Calculated elastic constant C11, elastic constant C12, mean nearest-neighbour distance and formation energy of crystals of space group R3m that contain carbon

The table below lists the elastic constant C11, elastic constant C12, mean nearest-neighbour distance and formation energy of 9 crystals of space group R3m that contain carbon, calculated with SevenNet-l3i5 in SevenNet.

```
crystal   C11 (GPa)  C12 (GPa)  mean nearest-neighbour distance (Å)  formation energy (eV/atom)
SiPbC2          209      40.72                                1.996                       0.838
TiMoC           287     133.55                                2.103                      -0.480
CrMoSiC         233     154.28                                2.170                      -0.159
Si4SnC5         376     161.97                                1.913                       0.045
Zn2Si2C3        253     173.46                                1.919                       0.377
WMoC            326     180.34                                2.124                      -0.052
TiWCN           448     280.51                                2.134                      -0.668
TiMoCN          482     379.65                                2.123                      -0.753
TiCrCN          174     486.22                                2.040                      -0.740
```

In most cases a crystal with a higher elastic constant C12 than another has a lower formation energy. Not every pair follows this. For Zn2Si2C3 and TiMoC the elastic constant C12 is 173.46 GPa and 133.55 GPa, and the formation energy is 0.377 eV/atom and -0.480 eV/atom, so Zn2Si2C3 has the higher elastic constant C12 but the higher formation energy. Among these crystals, SiPbC2 has the lowest elastic constant C12 (40.72 GPa) and TiCrCN the highest (486.22 GPa).